Calculated degree of spin polarisation near the Fermi level and lattice parameter a for crystals of space group R3

For 15 crystals of space group R3, the table gives the degree of spin polarisation near the Fermi level and lattice parameter a as calculated with PBEsol in GPAW.

```
crystal     degree of spin polarisation (%)  a (Å)
Cr3ReSi4                               3.15   6.52
MnRu3Ge4                               3.43   6.78
Cr3FeSi4                               7.38   6.43
NbV2MoS6                              17.17   5.65
MnCo3Sn3Pb                            49.72   7.14
GaCo4Ge3                              51.56   6.45
MnCo3Ge3Pb                            55.29   6.64
NbCr2AlS6                             58.64   6.01
MnCo3Si3Pb                            59.71   6.44
ScFe2RuO6                             69.40   5.05
Fe3SO6                                74.62   5.19
MnFe2BiO6                             91.02   5.26
TiAl2BiO6                             99.70   5.19
ScFe2BiO6                             99.84   5.28
TiAl3O6                              100.00   4.89
```

The highest degree of spin polarisation near the Fermi level belongs to TiAl3O6 at 100.00 %, the lowest degree of spin polarisation near the Fermi level to Cr3ReSi4 at 3.15 %. Crystals with a larger lattice parameter a mostly have a lower degree of spin polarisation near the Fermi level.

Compare MnCo3Ge3Pb and Cr3FeSi4: the lattice parameter a of MnCo3Ge3Pb is larger (6.64 Å against 6.43 Å), but its degree of spin polarisation near the Fermi level is higher (55.29 % against 7.38 %). ScFe2BiO6 also deviates. Its lattice parameter a of 5.28 Å is larger than the 5.05 Å of ScFe2RuO6, but its degree of spin polarisation near the Fermi level of 99.84 % is higher than the 69.40 % of ScFe2RuO6. With one element replaced by the next in its group, the degree of spin polarisation near the Fermi level goes down each time: MnCo3Si3Pb 59.71 %, MnCo3Ge3Pb 55.29 %, MnCo3Sn3Pb 49.72 %.